Comparison of change in volume per atom, substitution energy and distance to the site's neighbours across lead-doped crystals that contain cobalt

The table lists the change in volume per atom, substitution energy and distance to the site's neighbours of 8 lead-doped crystals that contain cobalt, calculated with PET-OMat-S in UPET.

```
crystal     crystal structure                      defect  change in volume (%)  substitution energy (eV)  mean distance to neighbours (Å)
VCo2Sn                Heusler  Pb-doped, cell of 32 atoms                  0.76                       1.5                            2.653
Co3PdSi3Ge                 R3  Pb-doped, cell of 32 atoms                  3.10                       2.4                            2.788
TiAlCo4                 F-43m  Pb-doped, cell of 24 atoms                  2.79                       2.0                            2.871
Co2NiS4              I4_1/amd  Pb-doped, cell of 28 atoms                  5.76                       2.2                            2.629
ZrGaCo2               Heusler  Pb-doped, cell of 32 atoms                  2.28                       1.7                            2.710
FeCo2Si               Heusler  Pb-doped, cell of 32 atoms                  3.50                       3.4                            2.602
FeCo                CsCl type  Pb-doped, cell of 32 atoms                  3.17                       2.0                            2.611
Al5Co2               P6_3/mmc  Pb-doped, cell of 28 atoms                  4.08                       3.4                            2.738
```

At the two ends of the range in change in volume per atom stand Pb-doped Co2NiS4, with 5.76 %, and Pb-doped VCo2Sn, with 0.76 %. A higher substitution energy generally goes with a larger change in volume per atom. The trend does not hold for Pb-doped FeCo2Si against Pb-doped Co2NiS4. Although Pb-doped FeCo2Si has a higher substitution energy, 3.4 eV compared with 2.2 eV, its change in volume per atom of 3.50 % is smaller than the 5.76 % of Pb-doped Co2NiS4.